**Computed minimum direct gap and effective hole mass, crystals that contain magnesium**

For 13 crystals that contain magnesium, minimum direct gap and effective hole mass were calculated with PBE, using GPAW. The results are collected below. All structures were taken from an earlier relaxation with PBEsol.

| crystal | minimum direct gap (eV) | hole mass (mₑ) |
|---|---|---|
| MgPbSe2 (R-3m) | 0.89 | 0.26 |
| MgZn2TeS2 (P3m1) | 0.57 | 0.28 |
| Mg3Zn2CdSe6 (P31m) | 1.59 | 0.34 |
| MgZnSe2 (P3m1) | 1.67 | 0.34 |
| MgZnSeS (P3m1) | 2.05 | 0.36 |
| Mg5ZnSe6 (Cmmm) | 0.86 | 0.49 |
| MgCdH3F (Amm2) | 2.50 | 0.69 |
| MgScGaSnN4 (Pm) | 1.30 | 0.71 |
| MgSc4ZnO8 (F-43m) | 3.66 | 1.11 |
| Mg4H7F (Amm2) | 4.82 | 1.17 |
| Ba2MgI2Cl4 (I4/mmm) | 3.71 | 1.47 |
| MgTiO3 (R3c) | 3.66 | 1.85 |
| MgZnGa4O8 (F-43m) | 3.02 | 2.37 |

Minimum direct gap and effective hole mass mostly change together, with larger minimum direct gaps going along with larger effective hole masses. The trend does not always hold. MgZnSeS has a larger minimum direct gap than MgScGaSnN4 (2.05 eV against 1.30 eV), yet its effective hole mass is smaller: 0.36 mₑ compared with 0.71 mₑ. A further case is Mg4H7F against MgZnGa4O8. Although Mg4H7F has the larger minimum direct gap (4.82 eV versus 3.02 eV), its effective hole mass is smaller, at 1.17 mₑ compared with 2.37 mₑ for MgZnGa4O8. Averaged over the 3 crystals that contain oxygen, the effective hole mass is 1.78 mₑ. For the remaining crystals it is 0.61 mₑ.